### Band gap and effective electron mass of crystals that contain oxygen

The table lists band gap and effective electron mass for 7 crystals that contain oxygen, all calculated with PW91 in FLEUR MaX-R8.1. The crystal structures were relaxed beforehand with another method, PBEsol.

| crystal | structure | band gap (eV) | electron mass (mₑ) |
|---|---|---|---|
| NbAlO4 | P2/c | 3.280 | 1.386 |
| YAlO3 | cubic perovskite | 2.908 | 0.460 |
| Lu2Zr2O7 | Fd-3m | 2.119 | 0.568 |
| Ba3SeO2 | I4/mmm | 1.797 | 0.426 |
| SrPbO2 | Pma2 | 1.252 | 0.247 |
| Mg2ZnCdO4 | P4mm | 0.721 | 0.255 |
| GaInAg2O4 | P2/m | 0.399 | 0.310 |

At the top of the range, NbAlO4 reaches a band gap of 3.280 eV. At the bottom stands GaInAg2O4 with 0.399 eV. As a rule, a larger effective electron mass goes with a larger band gap in this table. GaInAg2O4 runs against this: its effective electron mass is larger than that of SrPbO2 (0.310 mₑ against 0.247 mₑ), yet its band gap, 0.399 eV, is smaller than the 1.252 eV of SrPbO2.